### Table of volume per atom and density for crystals of space group R3m

Listed here are 9 crystals of space group R3m with their volume per atom and density, as calculated with PET-OMat-S in UPET. I did not calculate the mean atomic mass: it follows from the formula alone.

| crystal | volume per atom (Å³) | mean atomic mass (u) | density (g/cm³) |
|---|---|---|---|
| HfFe2MoSb2 | 17.8 | 104.94 | 9.784 |
| RuPbO3 | 12.8 | 71.25 | 9.231 |
| CoNi2Pd | 12.1 | 70.68 | 9.689 |
| Nb2GaC | 14.7 | 66.89 | 7.567 |
| AlCu2Ag | 14.0 | 65.49 | 7.771 |
| Mg2TeSe | 30.6 | 63.80 | 3.462 |
| Mg5TeSeS3 | 25.9 | 42.43 | 2.721 |
| Li2Sn2C3 | 14.4 | 41.05 | 4.744 |
| Si3SnO8 | 19.8 | 27.58 | 2.316 |

The largest volume per atom in the table belongs to Mg2TeSe (30.6 Å³), the smallest to CoNi2Pd (12.1 Å³). Where one crystal has a higher density than another, its volume per atom is usually smaller. The tendency does not hold for HfFe2MoSb2 and AlCu2Ag: with 9.784 g/cm³ the density of HfFe2MoSb2 is higher than the 7.771 g/cm³ of AlCu2Ag, while the volume per atom of HfFe2MoSb2, 17.8 Å³, is larger than that of AlCu2Ag, 14.0 Å³. I attribute the higher density of HfFe2MoSb2 entirely to atomic mass. Its atoms average 104.94 u, while those of AlCu2Ag average 65.49 u, so HfFe2MoSb2 is denser even with more volume per atom. Mg2TeSe and Si3SnO8 depart from the tendency as well. Although Mg2TeSe has the higher density of the two (3.462 g/cm³ versus 2.316 g/cm³), its volume per atom (30.6 Å³) is larger than that of Si3SnO8 (19.8 Å³). The greater density of Mg2TeSe comes from its heavier atoms. Their mean mass is 63.80 u, compared with 27.58 u for Si3SnO8, and this outweighs the larger volume per atom.